This table gives calculated values of the maximum zone-centre phonon frequency without LO shift and elastic constant C44 for 13 crystals that contain hafnium, with every calculation done in UPET at the PET-OMat-S level.

<table>
<tr><th>crystal</th><th>structure</th><th>max. phonon at Γ, no LO shift (cm⁻¹)</th><th>C44 (GPa)</th></tr>
<tr><td>Zr2HfZn</td><td>Heusler</td><td>160</td><td>65.6</td></tr>
<tr><td>HfAlPd6</td><td>P4/mmm</td><td>234</td><td>92.7</td></tr>
<tr><td>HfAlAu</td><td>half-Heusler</td><td>246</td><td>56.0</td></tr>
<tr><td>HfVSi</td><td>half-Heusler</td><td>253</td><td>18.7</td></tr>
<tr><td>CsHf2P2</td><td>I4/mmm</td><td>317</td><td>2.5</td></tr>
<tr><td>ScHfFe4</td><td>F-43m</td><td>342</td><td>77.5</td></tr>
<tr><td>SrHfO3</td><td>cubic perovskite</td><td>564</td><td>80.6</td></tr>
<tr><td>HfCrN2</td><td>P3m1</td><td>574</td><td>46.7</td></tr>
<tr><td>HfRu2N3</td><td>P-3m1</td><td>600</td><td>162.4</td></tr>
<tr><td>Hf5Al2C3</td><td>R-3m</td><td>613</td><td>100.5</td></tr>
<tr><td>Hf3Ti3N4</td><td>R32</td><td>629</td><td>116.4</td></tr>
<tr><td>HfTi3C3N</td><td>R3m</td><td>691</td><td>175.3</td></tr>
<tr><td>HfSi5N8</td><td>I-4</td><td>934</td><td>133.2</td></tr>
</table>

The two ends of the range of elastic constant C44 are HfTi3C3N, with the highest elastic constant C44 of 175.3 GPa, and CsHf2P2, with the lowest elastic constant C44 of 2.5 GPa. Crystals with a higher maximum zone-centre phonon frequency without LO shift tend to have a higher elastic constant C44 as well, although this is a general tendency and not a strict rule. An example that breaks the trend is HfCrN2, whose maximum zone-centre phonon frequency without LO shift of 574 cm⁻¹ is higher than the 234 cm⁻¹ of HfAlPd6, but whose elastic constant C44 of 46.7 GPa is lower than the 92.7 GPa of HfAlPd6. Taking only the 5 crystals that contain nitrogen, the mean elastic constant C44 is 126.8 GPa, while for the remaining crystals it is 61.8 GPa.